Table of density of states near the Fermi level and volume per atom for crystals of space group P-6m2 that contain bismuth

Below are 12 crystals of space group P-6m2 that contain bismuth. Their density of states near the Fermi level and volume per atom were computed at the PBEsol level with VASP.

```
crystal,DOS within 0.2 eV of the Fermi level (states/eV per atom),volume per atom (Å³)
BiSbSe4,0.627,25.619
Pd4Bi3Sb,0.497,21.645
InAg4Bi,0.299,20.162
InAu4Bi,0.387,20.108
CuPd2Bi,0.436,18.796
YGaRu3Bi,1.095,18.487
Ni2BiSb,0.579,17.853
InPd4Bi,0.516,17.171
YGaFe3Bi,0.931,16.985
Ni2BiAs,0.609,16.407
InCu4Bi,0.319,16.229
Co2BiP,0.463,14.901
```

The density of states near the Fermi level ranges from 0.299 states/eV per atom for InAg4Bi to 1.095 states/eV per atom for YGaRu3Bi. So YGaRu3Bi has the highest value, and InAg4Bi has the lowest. Sorting by the volume per atom does not put the density of states near the Fermi level in any clear order. The two quantities appear unrelated here. Split the table into two groups. The 4 crystals that contain indium have a mean density of states near the Fermi level of 0.380 states/eV per atom. The others have a mean of 0.655 states/eV per atom. In the series InCu4Bi 0.319 states/eV per atom, InAg4Bi 0.299 states/eV per atom, InAu4Bi 0.387 states/eV per atom, one element steps down its group in the periodic table. The density of states near the Fermi level changes direction along the way. Two crystals can match in the volume per atom and still differ in the density of states near the Fermi level. For CuPd2Bi and YGaRu3Bi the volumes per atom are 18.796 Å³ and 18.487 Å³. The densities of states near the Fermi level are 0.436 states/eV per atom and 1.095 states/eV per atom.